**Crystals that contain sodium: band gaps**

For 8 crystals that contain sodium, we calculated the band gaps with LDA in CP2K 2026.2, and the results are listed in the table. The structures used here had already been relaxed with another method, PBE. Do not confuse the mean atomic mass with the calculated values. It is taken from the formula.

```
crystal    structure  mean atomic mass (u)  band gap (eV)
NaMnP         P4/nmm                    36           0.00
Na2InCuP2      P-4m2                    48           0.00
Na3Sb       P6_3/mmc                    48           0.30
K2NaAlAs2       Ibam                    46           0.88
NaVO3           C2/c                    24           3.10
Na4H3F        P4/mmm                    14           3.25
Na4B2O5         C2/c                    18           3.43
NaCaAsO4        Pnma                    29           3.46
```

As a rule, the crystals with a larger band gap have a lower mean atomic mass, though the rule is not strict. NaCaAsO4 and Na4H3F run against this: NaCaAsO4 has the larger band gap (3.46 eV against 3.25 eV), yet its mean atomic mass is higher (29 u against 14 u). It helps to group the crystals. Those that contain oxygen, 3 in all, have a mean band gap of 3.33 eV, while the others come to 0.89 eV.